### Calculated density of states near the Fermi level, density and volume per atom of crystals that contain molybdenum

This section reports calculated density of states near the Fermi level, density and volume per atom for 6 crystals that contain molybdenum. All values were obtained with PBE as implemented in Quantum ESPRESSO 7.5.

```
crystal    structure  DOS within 0.2 eV of the Fermi level (states/eV per atom)  density (g/cm³)  volume per atom (Å³)
TiMo4           I4/m                                                       0.62             9.11                  15.7
NbPtIrMo5       Pmm2                                                       1.22            12.53                  15.9
AgMo3         P4/mmm                                                       0.99            10.06                  16.3
ZrMoN2          R-3m                                                       0.55             8.05                  11.1
TiNb2MoN4      P-6m2                                                       0.51             7.68                  10.4
MoAs        P6_3/mmc                                                       0.51             8.65                  16.4
```

As a rule, the crystals whose density is higher are also those whose density of states near the Fermi level is higher. The tendency is not without exceptions. Not every pair follows the trend, however. MoAs has a higher density than ZrMoN2, with 8.65 g/cm³ compared with 8.05 g/cm³, but its density of states near the Fermi level of 0.51 states/eV per atom is lower than the 0.55 states/eV per atom of ZrMoN2.